This table covers 18 crystals that contain selenium. It shows effective electron mass and effective hole mass. These were computed with r2SCAN, using VASP.

```
crystal         structure  electron mass (mₑ)  hole mass (mₑ)
AlAuSeS                Cc                0.47            0.44
Zn7HgTe7Se             Pm                0.13            0.27
Cd4TeSe2S           P-42m                0.10            0.25
Mg3Se2S            Cmc2_1                0.23            0.68
Sc2AlGaSe6             Cm                0.33            1.28
GaInSeS            Pmn2_1                0.42            0.69
NaIn2AgSe4             Pc                0.13            0.38
Sr3SeS2             P-3m1                0.41            0.58
SrSe2              I4/mmm                0.49            0.72
Cs2Se3             Cmc2_1                0.53            2.46
Na6ZnSe2S2         Cmc2_1                0.27            0.75
Y2CuPSe2            I-4m2                1.01            1.13
Tl4Se3S              Fmm2                0.24            0.50
Zn3PbTe2Se2            Pm                0.30            0.54
Mn2Cd4Se3S3          P3m1                0.12            0.44
Li4SeS3              P3m1                0.49            1.05
Mg3Zn2Cd5Se4S6         P1                0.18            0.70
Ba3SeO2             P-3m1                0.49            0.84
```

Y2CuPSe2 has the largest effective electron mass, at 1.01 mₑ. Cd4TeSe2S has the smallest, at 0.10 mₑ. Crystals with a larger effective electron mass mostly have a larger effective hole mass as well. AlAuSeS and Mg3Zn2Cd5Se4S6 are one exception. The effective electron mass of AlAuSeS is larger (0.47 mₑ against 0.18 mₑ). But its effective hole mass is smaller (0.44 mₑ against 0.70 mₑ). The same happens with SrSe2 and Sc2AlGaSe6. Here SrSe2 has a larger effective electron mass of 0.49 mₑ, while Sc2AlGaSe6 has 0.33 mₑ. Still, the effective hole mass of SrSe2 is smaller: 0.72 mₑ, compared with 1.28 mₑ for Sc2AlGaSe6. Group the crystals. 3 of them contain cadmium, with a mean effective electron mass of 0.13 mₑ. The others give a mean of 0.40 mₑ.